UPET calculations with PET-OMat-S supplied the volume per atom and Poisson's ratio of the 12 crystals that contain tin tabulated below.

```
crystal,structure,volume per atom (Å³),Poisson's ratio
Si5GeSnC5,P3,12.83,0.1801
Sn3As4,P-43m,29.12,0.1994
Si5GeSn2,Cmm2,24.24,0.2412
ZrPt2SnS8,C2/m,22.28,0.2474
Rb2Sn4Br5Cl5,Cm,33.95,0.2612
Si7GeSn2C2,Cm,18.76,0.2722
HfGeSn2N4,Cm,15.87,0.2743
Mg2SnO4,Imma,11.98,0.2780
V2SnPbH2,Pmm2,13.58,0.2978
GeSn2Pb3,P3m1,37.94,0.3383
Ga2Pt9Sn,P-3m1,15.79,0.3628
CoNiSn,P3m1,13.84,0.4040
```

CoNiSn shows the highest Poisson's ratio in the table (0.4040), while Si5GeSnC5 shows the lowest (0.1801). Across these crystals, Poisson's ratios and volumes per atom vary without evident connection. A mean Poisson's ratio of 0.2312 holds for the 3 crystals that contain silicon. For the remaining crystals it is 0.2959.